Calculations with r2SCAN in VASP 6.6.1 gave the density of states near the Fermi level and mean nearest-neighbour distance of the 8 crystals that contain thorium in this table.

| crystal | structure | DOS within 0.2 eV of the Fermi level (states/eV per atom) | mean nearest-neighbour distance (Å) |
|---|---|---|---|
| ThLuAl6 | P-6m2 | 0.211 | 2.82 |
| ThAl2 | P6/mmm | 0.200 | 2.79 |
| ThMn2 | I4/mmm | 1.069 | 2.76 |
| ThNi2 | P6/mmm | 1.071 | 2.58 |
| ThOs2Si2 | I4/mmm | 0.478 | 2.57 |
| ThOs2B2 | Fddd | 0.280 | 2.25 |
| ThCr2B6 | Immm | 0.321 | 1.96 |
| ThB6 | Pm-3m | 0.217 | 1.82 |

ThNi2 has the highest density of states near the Fermi level in the table, 1.071 states/eV per atom. ThAl2 has the lowest density of states near the Fermi level, 0.200 states/eV per atom. Here the density of states near the Fermi level does not follow the mean nearest-neighbour distance in any clear pattern. The 3 crystals that contain boron have a mean density of states near the Fermi level of 0.273 states/eV per atom, the others one of 0.606 states/eV per atom. ThAl2 and ThMn2 have nearly the same mean nearest-neighbour distance (2.79 Å and 2.76 Å), but their density of states near the Fermi level differs clearly: 0.200 states/eV per atom against 1.069 states/eV per atom.